Transverse speed of sound and mean nearest-neighbour distance across crystals of space group C2/m that contain oxygen

What follows is a table of 9 crystals of space group C2/m that contain oxygen. The transverse speed of sound and mean nearest-neighbour distance in it were calculated at the PET-OMat-S level with UPET 0.3.1.

```
crystal        transverse speed of sound (km/s)  mean nearest-neighbour distance (Å)
Li2VMn3O8                                  3.70                                 1.93
Hf3VO8                                     3.53                                 2.02
InCo2CuO4                                  3.09                                 1.96
ScIn2Cu3O6                                 2.82                                 1.93
Ru2PbAs2H2O10                              2.50                                 1.65
AlNi2Cu3O6                                 3.14                                 1.86
Li2IrO3                                    1.93                                 1.88
NaLiCo2O4                                  4.07                                 2.00
Co2PbAs2H2O10                              2.60                                 1.62
```

As a rough rule, crystals with a larger mean nearest-neighbour distance here also tend to have a higher transverse speed of sound, though not in every case. Compare ScIn2Cu3O6 with AlNi2Cu3O6. Although ScIn2Cu3O6 has the larger mean nearest-neighbour distance, 1.93 Å against 1.86 Å, its transverse speed of sound of 2.82 km/s is lower than that of AlNi2Cu3O6, 3.14 km/s.